Crystals that contain zinc: volume per atom and formation energy

Below are 19 crystals that contain zinc. The volume per atom and formation energy in the table come from PET-OMat-S calculations run in UPET. The mean atomic mass is given by the composition, so it does not come out of the calculations.

```
crystal         structure  volume per atom (Å³)  mean atomic mass (u)  formation energy (eV/atom)
LiZnN        half-Heusler                  9.96                    29                      -0.324
Zn2Fe3Co3C2          P4mm                 10.54                    50                      -0.034
Zn4Fe3Cu            Im-3m                 12.69                    62                       0.082
ZnFeCuMo             P4mm                 13.35                    70                       0.135
MgZnC2N4       I2_12_12_1                 13.97                    21                      -0.395
Zn2CoAu            P4/mmm                 13.99                    97                      -0.104
Zn2Al8NiCu           P422                 15.29                    39                      -0.126
Li2ZnSi3             P3m1                 15.63                    27                      -0.135
ZnPd4Pb             P-6m2                 16.79                   116                      -0.292
Cu2ZnSnS4            Aem2                 20.60                    55                      -0.398
Zn3SeS2            P6_3mc                 21.33                    57                      -0.771
CdZnS2             P6_3mc                 23.09                    60                      -0.703
Mg3ZnSeS3            Pmm2                 23.23                    39                      -1.211
MgZnSe2            Pmc2_1                 25.30                    62                      -0.971
ZnCuAgSnSe4            P1                 25.49                    84                      -0.378
MgZn2CdSe4             Cm                 25.97                    73                      -0.809
ZnCd2Hg2Se5          Imm2                 28.92                   109                      -0.456
ZnHgTeSe             P3m1                 30.14                   118                      -0.322
ZnSnPbSe3            P3m1                 33.11                   105                      -0.436
```

Of all entries, ZnSnPbSe3 has the largest volume per atom (33.11 Å³), while the volume per atom of LiZnN is smallest (9.96 Å³). The volume per atom and the formation energy tend to move in opposite directions in this table. ZnHgTeSe has a larger volume per atom than Zn3SeS2 (30.14 Å³ vs. 21.33 Å³), yet the formation energy of ZnHgTeSe is higher: -0.322 eV/atom vs. -0.771 eV/atom. The 8 crystals that contain selenium have a mean volume per atom of 26.69 Å³, against 15.08 Å³ for the rest. A close match in volume per atom does not mean a close formation energy. MgZnSe2 and ZnCuAgSnSe4 have 25.30 Å³ and 25.49 Å³, but -0.971 eV/atom and -0.378 eV/atom.